Elastic constant C44 and mean nearest-neighbour distance of crystals of space group R-3c

For 19 crystals of space group R-3c we calculated elastic constant C44 and mean nearest-neighbour distance with MACE-MPA-0, using MACE, and collected the results in the table.

```
crystal  C44 (GPa)  mean nearest-neighbour distance (Å)
VBO3         62.60                                1.523
TlBO3        35.48                                1.569
ScGaO3       62.90                                1.882
ScAlO3       82.80                                1.926
CuBiO3       43.49                                1.943
AlInO3       77.74                                1.962
MgOsO3       62.28                                1.972
LiBiO3       55.78                                1.975
ScBS3        29.12                                1.977
HfZnO3       92.18                                1.978
CdGeO3       61.47                                1.996
V2O3         66.57                                2.015
ScTiO3       49.70                                2.025
LaAlO3      103.41                                2.038
Sc2O3        84.85                                2.077
AlGaSe3      13.53                                2.427
Al5Co        28.83                                2.712
Al5Ni        16.40                                2.725
NbAl5        84.30                                2.742
```

Sorting the crystals by elastic constant C44 leaves the mean nearest-neighbour distances without a clear trend. With an elastic constant C44 of 29.12 GPa for ScBS3 and 28.83 GPa for Al5Co, the two are close in elastic constant C44. Their mean nearest-neighbour distances, 1.977 Å and 2.712 Å, are clearly apart. Of all entries, NbAl5 has the largest mean nearest-neighbour distance (2.742 Å) and VBO3 the smallest mean nearest-neighbour distance (1.523 Å).